# Shear modulus, density and transverse speed of sound for crystals that contain cadmium

For 15 crystals that contain cadmium, CP2K calculations at the PBEsol level give the shear modulus, density and transverse speed of sound shown below.

```
crystal            structure  shear modulus (GPa)  density (g/cm³)  transverse speed of sound (km/s)
CdTe2                   Pa-3                   15            6.656                               1.5
Cd4HgTe5                 R3m                   14            6.114                               1.5
Cd3TeSeS                P3m1                   14            5.380                               1.6
Cd2HgSeS2               Imm2                   16            5.945                               1.6
BaCdF4                  R-3m                   15            5.469                               1.6
RbCdBr3     cubic perovskite                   13            4.355                               1.7
Ca3La3CdPb              R-3m                   17            5.463                               1.8
AlCd2AgSe4             I-42m                   17            5.272                               1.8
CdGeSbN                 P3m1                   21            5.961                               1.9
CdPb3Se4               Pm-3m                   28            7.800                               1.9
Cd3PbSe4               Pm-3m                   30            7.326                               2.0
TaCd3             Cu3Au type                   54           11.218                               2.2
ZrCd2            cubic Laves                   46            8.370                               2.4
NbCd3             Cu3Au type                   53            9.240                               2.4
CdNi3C                 Pm-3m                   73            8.938                               2.9
```

The shear modulus is mostly higher where the transverse speed of sound is higher. Against this tendency, the transverse speed of sound of RbCdBr3 exceeds that of CdTe2 (1.7 km/s against 1.5 km/s), while its shear modulus is lower: 13 GPa against 15 GPa. The 3 entries that contain tellurium average 14 GPa in shear modulus, against 32 GPa for all other entries. The highest shear modulus belongs to CdNi3C (73 GPa), the lowest to RbCdBr3 (13 GPa). These calculations do not show whether all of these crystals can be made. Some exist only on paper.